## Values of mean nearest-neighbour distance and surface energy in films that contain oxygen

The table covers 10 films that contain oxygen. Their mean nearest-neighbour distance and surface energy were obtained from calculations with SevenNet-l3i5 in SevenNet.

```
crystal          crystal structure    film  mean nearest-neighbour distance (Å)  surface energy (J/m²)
CdO(001)                 rock salt   9.4 Å                               2.3670                  0.526
Ti2O3(001)                    Pnma  12.3 Å                               2.0014                  1.571
HfTiO4(100)                P-42_1m   4.8 Å                               1.8678                  0.852
ScAlO3(11-20)                  R-3   5.0 Å                               1.8717                  1.303
TaNbO5(010)                 P2_1/m   9.6 Å                               1.8901                  0.744
ScAlMgO4(11-20)                R3m   8.1 Å                               1.9118                  1.198
LaYO3(10-10)                   R32   6.9 Å                               2.2112                  0.742
Mg3ZnO4(110)                P4/mmm  10.6 Å                               2.1203                  0.773
Lu2O3(0001)                  P-3m1   5.6 Å                               2.2332                  0.756
SiGeO4(100)                 Pmn2_1   6.9 Å                               1.7761                  2.113
```

Across the table, the surface energy largely falls as the mean nearest-neighbour distance rises. Ti2O3(001) has a larger mean nearest-neighbour distance than HfTiO4(100), 2.0014 Å against 1.8678 Å, but a higher surface energy, 1.571 J/m² against 0.852 J/m². This runs against the trend. CdO(001) marks the upper end of the mean nearest-neighbour distance range with 2.3670 Å, and SiGeO4(100) the lower end with 1.7761 Å.